Here we look at 20 point defects in crystals that contain oxygen. Their maximum shift of a host atom and gap between filled and empty levels were calculated in VASP with PBEsol, and the table below shows the results.

```
crystal    crystal structure                                                                 defect  max. shift of a host atom (Å)  gap between filled and empty levels (eV)
MgNiO2                  R-3m                                       O interstitial, cell of 29 atoms                           0.67                                      0.62
Cu2O                P4_2/nnm  Cu vacancy, +0.8% biaxial strain in the (001) plane, cell of 23 atoms                           0.15                                      0.00
Mg2ZnO3                P-3m1                    O vacancy (next to 3 Mg and 3 Zn), cell of 23 atoms                           0.14                                      1.93
YClO                  P4/nmm                                           Cl vacancy, cell of 23 atoms                           0.15                                      0.37
GeSnO4                  Cmmm                    O vacancy (next to 1 Ge and 2 Sn), cell of 23 atoms                           0.20                                      1.42
LaScO3                  Pnma                                           Sc vacancy, cell of 39 atoms                           0.22                                      0.00
TiGeO4                  Cmmm                                    Ge-on-Ti antisite, cell of 24 atoms                           0.04                                      1.49
Bi2SO2                I4/mmm                                            S vacancy, cell of 24 atoms                           0.06                                      0.00
Mn2BiSbO6                 R3                                      Cu interstitial, cell of 31 atoms                           0.72                                      0.00
Ba2SrP2O8               R-3m                                      He interstitial, cell of 27 atoms                           0.53                                      5.44
Mg6ZnCdO8               P2/m                             Mg vacancy (site 4 of 4), cell of 31 atoms                           0.12                                      0.00
AlGaIn2O6              P-6m2                                    In-on-Ga antisite, cell of 40 atoms                           0.13                                      1.70
MgO                rock salt                                       O interstitial, cell of 55 atoms                           0.70                                      4.04
ScAl2InO6                 R3                      In-on-Al antisite (site 2 of 2), cell of 40 atoms                           0.21                                      3.40
ZrHfSe2O2               Pmm2                                    Zr-on-Hf antisite, cell of 24 atoms                           0.04                                      0.66
Mg4HfTiO8             P222_1                              O vacancy (site 2 of 4), cell of 27 atoms                           0.09                                      0.72
Cu5Ag3O4                  Cm                             O vacancy (next to 2 Cu), cell of 23 atoms                           0.47                                      0.55
HfTiSO                  P3m1                                            O vacancy, cell of 35 atoms                           0.07                                      0.00
MgCr2O4               spinel                                    Mg-on-Cr antisite, cell of 28 atoms                           0.10                                      0.00
Hf3TiO8                I-42m                              O vacancy (3-fold site), cell of 23 atoms                           0.23                                      0.45
```

Knowing the gap between filled and empty levels of a crystal here tells you little about its maximum shift of a host atom, since the two show no clear connection.